Log entry: maximum instantaneous d-shell moment, maximum lasting d-shell moment, quasiparticle mass enhancement and Sommerfeld coefficient of crystals that contain selenium

This entry collects maximum instantaneous d-shell moment, maximum lasting d-shell moment, quasiparticle mass enhancement and Sommerfeld coefficient of 9 crystals that contain selenium. We calculated everything with PBEsol+DMFT, using w2dynamics. All geometries had been relaxed with r2SCAN before this step. The calculations assume a paramagnet at 600 K.

| crystal | structure | max. instantaneous moment of a d shell (μB) | max. lasting moment of a d shell (μB) | mass enhancement | Sommerfeld coefficient γ (mJ/(K²·mol of atoms)) |
|---|---|---|---|---|---|
| V2Se3 | R-3c | 2.178 | 1.307 | 2.83 | 5.6 |
| Ti5Se4 | I4/m | 1.651 | 0.238 | 1.28 | 2.5 |
| NiCu3Se2S2 | Cmm2 | 1.123 | 0.176 | 1.16 | 1.9 |
| Fe2Se3 | R-3c | 1.794 | 0.576 | 1.66 | 1.9 |
| PdPt3Se8 | R-3 | 0.876 | 0.065 | 1.02 | 1.2 |
| NiTeSe | P3m1 | 1.040 | 0.068 | 1.15 | 1.1 |
| BaPdSe3 | P6_3/mmc | 0.881 | 0.000 | 1.01 | 0.5 |
| FeSe4 | C2/m | 1.552 | 0.265 | 1.30 | 0.4 |
| Nb2Se5 | C2/m | 1.687 | 0.083 | 1.05 | 0.2 |

Maximum lasting d-shell moment and maximum instantaneous d-shell moment tend to go up together here: where the maximum lasting d-shell moment is larger, the maximum instantaneous d-shell moment is mostly larger as well. Not every pair follows it. For FeSe4 the maximum lasting d-shell moment is 0.265 μB and for Nb2Se5 it is 0.083 μB, but the maximum instantaneous d-shell moment of FeSe4 (1.552 μB) is smaller than that of Nb2Se5 (1.687 μB). Of all crystals in the table, V2Se3 has the largest maximum instantaneous d-shell moment (2.178 μB) and PdPt3Se8 the smallest maximum instantaneous d-shell moment (0.876 μB).